Using VASP, the maximum atomic spin moments of 14 crystals of space group I4/m were calculated with r2SCAN. The results are tabulated below. The calculations were performed on structures relaxed in advance with PBE+U. Values of mean atomic mass are taken from the formula and were not calculated.

| crystal | mean atomic mass (u) | max. spin moment of an atom (μB) |
|---|---|---|
| RbMn3F12 | 30 | 4.54 |
| Sr2MnOsO6 | 52 | 4.18 |
| CdFe6O8 | 38 | 3.82 |
| TlFe3O4 | 54 | 3.63 |
| BaMn4O8 | 37 | 3.46 |
| Sr2CrRuO6 | 42 | 2.74 |
| KCr4O8 | 29 | 2.44 |
| NiMoPb2O6 | 67 | 1.68 |
| Sr2NiMoO6 | 43 | 1.67 |
| SrV2CuF11 | 31 | 1.25 |
| BaV2AgF11 | 37 | 1.06 |
| SrV2TlF11 | 40 | 1.04 |
| RbK2NiF6 | 34 | 0.91 |
| Sr2LaVO6 | 46 | 0.00 |

RbMn3F12 shows the largest maximum atomic spin moment of the table and Sr2LaVO6 the smallest. The maximum atomic spin moment and the mean atomic mass do not appear to be related in any clear way here. The 3 crystals that contain manganese have a mean maximum atomic spin moment of 4.06 μB, against 1.84 μB for the remaining crystals. For NiMoPb2O6 and Sr2NiMoO6, the values of maximum atomic spin moment lie close together (1.68 μB, 1.67 μB), whereas those of mean atomic mass do not (67 u, 43 u).